### Computed Fermi velocity and density of states near the Fermi level across crystals that contain palladium

Calculations with PBEsol in SIESTA give the Fermi velocity and density of states near the Fermi level shown here. The set holds 9 crystals that contain palladium. Before these calculations, the crystal structures had been relaxed with another method, PBE. The calculations do not give the mean atomic mass. It follows directly from the formula.

| crystal | structure | mean Fermi velocity (×10⁵ m/s) | mean atomic mass (u) | DOS within 0.2 eV of the Fermi level (states/eV per atom) |
|---|---|---|---|---|
| CoNiPdRu | Pmmm | 2.5 | 81.3 | 1.38 |
| FePdRh2 | P4mm | 2.7 | 92.0 | 1.45 |
| CoNi2Pd | R3m | 2.7 | 70.7 | 1.35 |
| FeNiPdPt | Pmmm | 3.1 | 104.0 | 0.82 |
| FeCo2Pd | P4mm | 3.3 | 70.0 | 0.87 |
| Co2Pd | CdI2 type | 3.7 | 74.8 | 0.89 |
| NbPd3 | I4/mmm | 4.4 | 103.0 | 0.50 |
| NiPdSi | half-Heusler | 4.8 | 64.4 | 0.65 |
| In2Pd | R3m | 7.7 | 112.0 | 0.42 |

As a rule, a higher Fermi velocity goes with a lower density of states near the Fermi level. Some crystals may not follow it. One exception is Co2Pd compared with FeNiPdPt. The Fermi velocity of Co2Pd is higher (3.7 ×10⁵ m/s against 3.1 ×10⁵ m/s). Its density of states near the Fermi level, 0.89 states/eV per atom, is still higher than the 0.82 states/eV per atom of FeNiPdPt.

A mean Fermi velocity of 3.0 ×10⁵ m/s holds for the 4 crystals that contain cobalt. The remaining crystals average 4.5 ×10⁵ m/s. In2Pd has the highest Fermi velocity in the table, at 7.7 ×10⁵ m/s. CoNiPdRu has the lowest Fermi velocity, at 2.5 ×10⁵ m/s.